For this comparison I took 6 crystals of the WC type that contain nitrogen and calculated their lattice parameter c, volume per atom and density of states near the Fermi level with PBEsol, using Quantum ESPRESSO 7.5. The mean atomic mass is not a result of the calculations. I read it off the formula.

| crystal | c (Å) | volume per atom (Å³) | mean atomic mass (u) | DOS within 0.2 eV of the Fermi level (states/eV per atom) |
|---|---|---|---|---|
| ZrN | 2.89 | 12.1 | 52.62 | 0.740 |
| HfN | 2.88 | 11.7 | 96.25 | 0.751 |
| TiN | 2.67 | 9.5 | 30.94 | 0.685 |
| GaN | 2.66 | 10.0 | 41.87 | 0.264 |
| CrN | 2.57 | 7.8 | 33.00 | 0.660 |
| BN | 2.22 | 5.8 | 12.41 | 0.211 |

Of all the crystals in the table, HfN has the highest density of states near the Fermi level, 0.751 states/eV per atom. The lowest density of states near the Fermi level, 0.211 states/eV per atom, belongs to BN. Crystals with a larger lattice parameter c mostly turn out to have a higher density of states near the Fermi level as well. The rule does not hold for ZrN compared with HfN. Its lattice parameter c is larger (2.89 Å versus 2.88 Å), but its density of states near the Fermi level is lower (0.740 states/eV per atom versus 0.751 states/eV per atom). Consider TiN 0.685 states/eV per atom, ZrN 0.740 states/eV per atom, HfN 0.751 states/eV per atom. Each step swaps one element for the next one down its group, and each step brings a rise in density of states near the Fermi level.